# Band gap and effective hole mass for a set of crystals that contain nitrogen

This table collects calculated band gap and effective hole mass for 9 crystals that contain nitrogen. The calculations were carried out in SIESTA 5.4.2 with PBE+D3(BJ). The crystal structures had already been relaxed with PBEsol before these calculations were done.

```
crystal            band gap (eV)  hole mass (mₑ)
MgGa2GeN4 (I-4)             2.03           0.481
SiGe5N8 (R-3m)              2.15           0.763
B5P4N (Cm)                  0.84           0.299
Si5GeN8 (Pm)                4.04           1.051
Al2GaIn2N5 (R3m)            0.88           0.471
Si3N4 (P6_3/m)              4.12           0.982
SiGeSnN4 (P2_1/m)           1.85           1.542
Si3Ge3N8 (R-3m)             2.63           0.797
Ga3InN4 (P3m1)              0.82           0.408
```

Broadly speaking, the band gap and the effective hole mass rise together, though there are some exceptions. Si3Ge3N8 and SiGeSnN4 are a case where the tendency fails, since Si3Ge3N8 has the larger band gap (2.63 eV compared with 1.85 eV) but an effective hole mass that is smaller (0.797 mₑ compared with 1.542 mₑ). SiGeSnN4 comes out with the largest effective hole mass in the table, 1.542 mₑ, whilst B5P4N has the smallest effective hole mass, 0.299 mₑ.